Below you will find 9 crystals that contain indium. Their maximum atomic spin moments were calculated with PBE, and FLEUR MaX-R8.1 was the program used. As a preparation step, all crystal structures were relaxed with PBEsol. Only the mean atomic mass is not calculated here. It is simply derived from the formula of each crystal. One caution: a calculation like this cannot show that all of these crystals can be made, and some of them exist only on paper.

```
crystal         structure  max. spin moment of an atom (μB)  mean atomic mass (u)
AlInCo6N2          P4/mmm                               0.8                  52.3
In2Co3Cu3Ag3Pd       P3m1                               1.6                  85.6
InFe2Sb             P-6m2                               2.1                  87.1
Mn2InSb             P-6m2                               2.4                  86.6
InFeAgPd            F-43m                               3.0                  96.2
MnInNi2           Heusler                               3.4                  71.8
Mn2InAu            P4/mmm                               3.5                 105.4
Eu3In4Pt4           I-43m                               6.8                 154.1
Gd2In            P6_3/mmc                               7.2                 143.1
```

- Next, compare mean atomic mass and maximum atomic spin moment. In this table, a higher mean atomic mass usually goes along with a larger maximum atomic spin moment.
- Not every pair follows it. Compare InFe2Sb and MnInNi2: the mean atomic mass of InFe2Sb is 87.1 u, that of MnInNi2 is 71.8 u, but for the maximum atomic spin moment we find 2.1 μB for InFe2Sb and 3.4 μB for MnInNi2, so the maximum atomic spin moment of InFe2Sb is smaller.
- The largest maximum atomic spin moment belongs to Gd2In, at 7.2 μB. At the other end sits AlInCo6N2, whose maximum atomic spin moment of 0.8 μB is the smallest in the table.